This table holds effective hole mass and mean nearest-neighbour distance of 19 crystals that contain germanium. None of it is measured. I calculated everything with PBEsol in GPAW 26.7.0.

| crystal | structure | hole mass (mₑ) | mean nearest-neighbour distance (Å) |
|---|---|---|---|
| Rb2Ge2I3Br3 | Cm | 0.05 | 2.905 |
| GePbTe2 | Pm | 0.16 | 2.890 |
| Si9Ge7 | Pm | 0.16 | 2.377 |
| Mg2Ag4SiGeTe8 | C2 | 0.16 | 2.641 |
| GePb3Te4 | R3m | 0.17 | 2.985 |
| Si7Ge | Amm2 | 0.20 | 2.359 |
| Si15Ge | Amm2 | 0.21 | 2.357 |
| GeC | R-3m | 0.30 | 1.779 |
| Na3LiGe4 | Pnma | 0.36 | 2.771 |
| GeSnN2 | Ima2 | 0.55 | 1.961 |
| Si5GeC6 | P3m1 | 0.61 | 1.895 |
| SiGe5N8 | F-43m | 0.68 | 1.888 |
| HfSiGeN4 | I2_12_12_1 | 1.06 | 1.816 |
| Ge2SiN4 | Pm | 1.45 | 1.793 |
| Mg3ZnGe2O8 | P-3m1 | 1.48 | 1.863 |
| GeSn3O8 | Pmmm | 1.52 | 2.086 |
| In2SiGeO7 | Cm | 1.92 | 1.773 |
| GeO2 | P4_12_12 | 2.66 | 1.770 |
| Si6GeSnO16 | C2 | 3.21 | 1.652 |

Where the effective hole mass is larger, the mean nearest-neighbour distance is mostly smaller. One exception: GeSn3O8 has a larger effective hole mass than GeC, 1.52 mₑ against 0.30 mₑ, but its mean nearest-neighbour distance is larger, 2.086 Å against 1.779 Å. The effective hole mass is largest for Si6GeSnO16, with 3.21 mₑ, and smallest for Rb2Ge2I3Br3, with 0.05 mₑ. I split the table: 5 crystals contain oxygen, with a mean effective hole mass of 2.16 mₑ. The rest have a mean of 0.44 mₑ.